Table of electron affinity and minimum direct gap for films that contain oxygen

For each of 10 films that contain oxygen, the table records the electron affinity and minimum direct gap as calculated with rSCAN in VASP. The geometries were taken from an earlier relaxation with PBE.

```
crystal	crystal structure	film	electron affinity (eV)	minimum direct gap (eV)
LiBO2(110)	I-42d	8.9 Å	0.664	6.52
MgO(10-10)	P6_3/mmc	9.1 Å	2.037	3.57
BaWO4(001)	I4_1/a	9.7 Å	2.509	4.82
ZrO2(100)	I4_1/amd	10.1 Å	2.679	4.42
ZnBeO2(11-20)	P3m1	5.9 Å	3.442	3.02
HfO2(010)	Pca2_1	15.2 Å	3.460	4.04
Zr2Ti2SeO7(100)	–	8 Å, Se at the surface	4.601	2.77
ZrHfSeO3(010)	–	10 Å, Se at the surface	4.628	2.48
SiGeO4(100)	Cmmm	6.1 Å	4.976	3.70
SnSiO4(100)	P2_1	9.3 Å	5.600	3.00
```

The minimum direct gap and the electron affinity broadly move in opposite directions: where the former is larger, the latter is usually smaller. One exception is ZrO2(100): its minimum direct gap of 4.42 eV is larger than the 3.57 eV of MgO(10-10), but its electron affinity, 2.679 eV, is larger than that of MgO(10-10), 2.037 eV. In this table the largest electron affinity belongs to SnSiO4(100) (5.600 eV) and the smallest to LiBO2(110) (0.664 eV).